**Mean nearest-neighbour distance and net spin moment per atom of films with (10-10) faces**

The table below lists 15 films with (10-10) faces with their mean nearest-neighbour distance and net spin moment per atom, all calculated with PBE in Quantum ESPRESSO 7.5.

```
crystal              crystal structure                     film  mean nearest-neighbour distance (Å)  net moment per atom (μB)
Ti3CoO2(10-10)                       –  10 Å, Co at the surface                               2.0919                      0.16
TiFeS2(10-10)                    P-3m1                   11.6 Å                               2.3517                      0.57
NbMnP2(10-10)                    P-3m1                    5.7 Å                               2.3928                      0.85
FeNi(10-10)                       R-3m                    3.6 Å                               2.4143                      1.82
AlCo(10-10)                       R-3m                    6.3 Å                               2.4286                      0.41
Co(10-10)                          hcp                    6.5 Å                               2.4348                      1.71
CoCu(10-10)                      P-3m1                    6.5 Å                               2.4516                      0.86
ZnCo(10-10)                     P6/mmm                   15.5 Å                               2.4530                      0.68
CoRh(10-10)                       R-3m                    5.3 Å                               2.4973                      1.38
Nb3Mn3Bi2As4(10-10)                  –   9 Å, Bi at the surface                               2.5622                      0.91
TiCrSe2(10-10)                   P-3m1                   12.7 Å                               2.5633                      0.99
CoRu3(10-10)                         –   9 Å, Co at the surface                               2.5800                      0.49
CrSb(10-10)                  NiAs type                   13.9 Å                               2.7273                      1.45
MnZnTe2(10-10)                   P-3m1                    3.6 Å                               2.8115                      1.16
Ti4Ag(10-10)                         –  13 Å, Ag at the surface                               2.8420                      0.21
```

FeNi(10-10) has the largest net spin moment per atom of the table, 1.82 μB. At the other end is Ti3CoO2(10-10), with 0.16 μB. In this table, the net spin moment per atom and the mean nearest-neighbour distance show no clear relation to each other. If we separate out the 4 crystals that contain titanium, their net spin moment per atom averages 0.48 μB. For the rest, the average is 1.07 μB.